Listed here are 14 crystals of space group P3m1 together with their formation energy and mean nearest-neighbour distance. The values were computed with rVV10 in the unnamed code. The mean atomic mass requires no calculation of the kind described here. It is fixed by the formula.

| crystal | mean atomic mass (u) | formation energy (eV/atom) | mean nearest-neighbour distance (Å) |
|---|---|---|---|
| Pb2Te5SeC | 127.0 | 0.3747 | 2.9362 |
| ReWTe2Se2 | 130.5 | -0.0111 | 2.6337 |
| AlGaSbN | 58.1 | -0.0947 | 2.1321 |
| In8WSe6S | 100.5 | -0.1961 | 2.6798 |
| PtSnSe2S2 | 89.3 | -0.3845 | 2.5916 |
| Ga2NCl | 47.2 | -0.4154 | 2.2465 |
| In8TeSe6S | 97.0 | -0.4615 | 2.7095 |
| Mo4Te3Se3S2 | 89.0 | -0.4872 | 2.5973 |
| AlB5PN5 | 15.2 | -0.5203 | 1.6357 |
| TaWSe3S | 105.6 | -0.6727 | 2.5608 |
| ScGeSnSbSe3S2 | 73.2 | -0.7183 | 2.7744 |
| ScGeSnSbSeS4 | 62.8 | -0.7985 | 2.7277 |
| Al5InAsN5 | 32.9 | -0.9014 | 1.9536 |
| CdGe2SnO5 | 50.7 | -1.1010 | 2.1331 |

Among these crystals the mean nearest-neighbour distance is largest for Pb2Te5SeC (2.9362 Å) and smallest for AlB5PN5 (1.6357 Å). A larger mean nearest-neighbour distance mostly goes together with a higher mean atomic mass in this table. Against the tendency, ScGeSnSbSeS4 shows a larger mean nearest-neighbour distance than TaWSe3S (2.7277 Å against 2.5608 Å) together with a lower mean atomic mass (62.8 u against 105.6 u).